For 8 crystals of four elements the table gives maximum zone-centre phonon frequency without LO shift, longitudinal speed of sound, elastic constant C11 and Young's modulus, each value calculated at the MACE-MPA-0+D3(BJ) level with MACE.

```
crystal,structure,"max. phonon at Γ, no LO shift (cm⁻¹)",longitudinal speed of sound (km/s),C11 (GPa),Young's modulus (GPa)
MgCu2GeTe4,I-4,250,3.4,56.7,35
AgBiPI,R3m,212,2.7,62.0,25
NaSrIn3P4,P-43m,367,4.1,69.6,30
Mg3Zn2CdO6,P3m1,602,6.1,174.3,101
TiPbSeO2,P4/mmm,346,4.9,240.9,141
TiSnPb2O6,Fm-3m,772,5.0,284.2,95
BaHfAl2O6,P4/mmm,859,6.6,285.6,246
LuAl2GaO6,R3,700,7.1,359.3,247
```

There is a tendency here: where the maximum zone-centre phonon frequency without LO shift is higher, the longitudinal speed of sound is usually higher too. Compare NaSrIn3P4 with TiPbSeO2. The maximum zone-centre phonon frequency without LO shift is higher for NaSrIn3P4 (367 cm⁻¹ against 346 cm⁻¹), but the longitudinal speed of sound of NaSrIn3P4 is lower (4.1 km/s against 4.9 km/s).